I computed the density of states near the Fermi level, distance to the site's neighbours and change in volume per atom of 14 point defects in crystals that contain bismuth at the PBEsol level with VASP, and the table below summarizes the values.

```
crystal     crystal structure                      defect  DOS within 0.4 eV of the Fermi level (states/eV per atom)  mean distance to neighbours (Å)  change in volume (%)
BaBiO3                   C2/m                     16.7% N                                                       0.16                           2.1199                  −2.4
LuPtBi           half-Heusler                    12.5% Ni                                                       0.10                           2.7852                  −1.4
Rh3Bi2S2                 C2/m                      25% Sn                                                       0.51                           2.8115                  −1.3
CaHgBi           half-Heusler  Zn-doped, cell of 24 atoms                                                       0.54                           2.9851                  −1.3
BaSrBi6                P4/mmm  Ca-doped, cell of 32 atoms                                                       0.54                           3.4765                  −1.1
LuBi                rock salt                    6.25% Hf                                                       0.21                           2.9982                  −0.9
NaBi                   P4/mmm  Cd-doped, cell of 32 atoms                                                       0.38                           3.3701                  −0.6
PtBiTe                  P2_13  Cl-doped, cell of 24 atoms                                                       0.43                           2.8079                  −0.4
Nb3Bi                   Pm-3n  Pb-doped, cell of 32 atoms                                                       0.79                           2.9647                   0.0
Cu2AuBi3                P-3m1                    8.33% Li                                                       0.41                           2.8239                   0.2
In2Au2BiSb              P-4m2                    12.5% Sn                                                       0.40                           2.8545                   0.3
Au2Bi             cubic Laves                    6.25% Cd                                                       0.26                           2.8045                   0.7
Ga2InBi2Sb               P3m1  Ge-doped, cell of 24 atoms                                                       0.15                           2.7971                   0.9
CuBiTeO                P4/nmm  Zn-doped, cell of 32 atoms                                                       0.13                           2.7876                   1.3
```

As a rule, though with some exceptions, I find a larger distance to the site's neighbours for crystals whose density of states near the Fermi level is higher. The tendency does not hold for Rh3Bi2S2 with 25% Sn and LuBi with 6.25% Hf. The density of states near the Fermi level of Rh3Bi2S2 with 25% Sn is higher (0.51 states/eV per atom, against 0.21 states/eV per atom for LuBi with 6.25% Hf). Its distance to the site's neighbours is smaller (2.8115 Å, against 2.9982 Å). Another exception concerns Cl-doped PtBiTe and Cd-doped NaBi. Although the density of states near the Fermi level of Cl-doped PtBiTe is higher (0.43 states/eV per atom compared with 0.38 states/eV per atom), its distance to the site's neighbours (2.8079 Å) is smaller than that of Cd-doped NaBi (3.3701 Å). The lowest density of states near the Fermi level in this set is that of LuPtBi with 12.5% Ni (0.10 states/eV per atom), and the highest is that of Pb-doped Nb3Bi (0.79 states/eV per atom).